**Band gaps across crystals that contain aluminium**

We calculate the band gaps of 10 crystals that contain aluminium with PBE in SIESTA 5.4.2 and collect the values in the table below. The mean atomic mass does not come from the calculations. It follows from the formula.

```
crystal       structure  band gap (eV)  mean atomic mass (u)
Al2B2PN3           Amm2          0.241                  18.6
YAl5N6             P3m1          2.625                  25.7
Al2S3              P6_1          3.045                  30.0
Al3Ga2In2P7       I-4m2          1.645                  47.6
AlNi3        Cu3Au type          0.000                  50.8
AlCo2Ni            Pmmm          0.000                  50.9
Al2GaAs3           P3m1          0.959                  58.1
AlGaSbAs           Pmm2          0.199                  73.3
Ta3AlC2        P6_3/mmc          0.000                  99.0
HfAlWC            P-6m2          0.000                 100.3
```

The band gap and the mean atomic mass largely move in opposite directions. Compare AlGaSbAs with AlNi3: AlGaSbAs has the larger band gap (0.199 eV versus 0.000 eV) but the higher mean atomic mass (73.3 u versus 50.8 u). A further counterexample comes from Al2S3 and Al2B2PN3. The band gap of Al2S3 (3.045 eV) exceeds that of Al2B2PN3 (0.241 eV), yet Al2S3 has a mean atomic mass of 30.0 u, which is higher than the 18.6 u of Al2B2PN3.

The band gaps here come from PBE, which usually gives smaller values than experiment. These results say nothing about whether every crystal here can actually be made. Some are known only from calculations.